Band gap and lattice parameter a in crystals of space group P3m1 that contain lead

The band gap and lattice parameter a of 10 crystals of space group P3m1 that contain lead follow. They were calculated with ABINIT 10.8.3, using PBEsol.

| crystal | band gap (eV) | a (Å) |
|---|---|---|
| Si11Pb | 0.000 | 3.902 |
| Ge2Pb3C | 0.000 | 4.213 |
| AlGePbH | 0.000 | 4.222 |
| MgPbSe2 | 0.908 | 4.271 |
| HgPbSe2 | 0.323 | 4.345 |
| SiGe2Pb3 | 0.000 | 4.441 |
| SnPb7 | 0.000 | 4.832 |
| Hf2TiPb3O9 | 2.790 | 5.721 |
| ZrHfTiPb3O9 | 2.800 | 5.737 |
| Zr2TiPb3O9 | 2.819 | 5.753 |

- The lattice parameter a is largest for Zr2TiPb3O9, 5.753 Å, and smallest for Si11Pb, 3.902 Å.
- The lattice parameter a and the band gap tend to rise together. A larger lattice parameter a usually comes with a larger band gap.
- Compare SnPb7 and MgPbSe2. The lattice parameter a of SnPb7 is larger: 4.832 Å against 4.271 Å. But its band gap is smaller: 0.000 eV against 0.908 eV.
- The mean lattice parameter a is 5.737 Å for the 3 crystals that contain oxygen, and 4.318 Å for the rest.

Some of these crystals exist only as calculations. Whether all of them can be made is not shown here.